Using the unnamed code, we computed the maximum atomic spin moment and gap between filled and empty levels of 12 point defects in crystals that contain magnesium at the r2SCAN level. The results are listed in the table. Prior to these calculations, the crystal structures were relaxed with PBEsol.

\begin{tabular}{lrrrr}
\hline
crystal & crystal structure & defect & max. spin moment of an atom (μB) & gap between filled and empty levels (eV) \\
\hline
Mg5ZnO6 & Amm2 & Zn vacancy, cell of 47 atoms & 0.21 & 0.00 \\
KMgP & P4/nmm & K vacancy, cell of 23 atoms & 0.11 & 0.00 \\
Mg3TeO6 & R-3 & N-doped, cell of 40 atoms & 0.62 & 1.43 \\
MgV2O6 & Amm2 & O vacancy (2-fold site), cell of 35 atoms & 0.67 & 0.00 \\
Mg3Zn2HgO6 & C2 & N-doped, cell of 36 atoms & 0.51 & 0.78 \\
Mg2HfSiO6 & R3 & Mg-on-Si antisite, cell of 40 atoms & 0.17 & 0.00 \\
Mg2SeS & C2/m & P-doped, −2.4\% biaxial strain in the (11-20) plane, cell of 36 atoms & 0.35 & 0.34 \\
Mg3Zn2O5 & R-3m & Zn vacancy, cell of 39 atoms & 0.21 & 0.00 \\
MgZn4O5 & C2/m & Ni-doped, cell of 30 atoms & 1.64 & 1.97 \\
Mg2Zn3CdO6 & R3 & Mg vacancy (site 2 of 2), cell of 23 atoms & 0.37 & 0.00 \\
MgZnO2 & R-3m & 12.5\% Au, −1.5\% biaxial strain in the (0001) plane & 0.50 & 0.78 \\
MgTiGeO5 & Amm2 & Ag-doped, cell of 48 atoms & 0.45 & 0.79 \\
\hline
\end{tabular}

The maximum atomic spin moment ranges from 0.11 μB for the K vacancy in KMgP to 1.64 μB for Ni-doped MgZn4O5. A larger gap between filled and empty levels is, for most of the crystals, accompanied by a larger maximum atomic spin moment. This trend is not without exceptions. Ag-doped MgTiGeO5 has a larger gap between filled and empty levels than the O vacancy in MgV2O6 (0.79 eV against 0.00 eV), yet its maximum atomic spin moment is smaller (0.45 μB against 0.67 μB).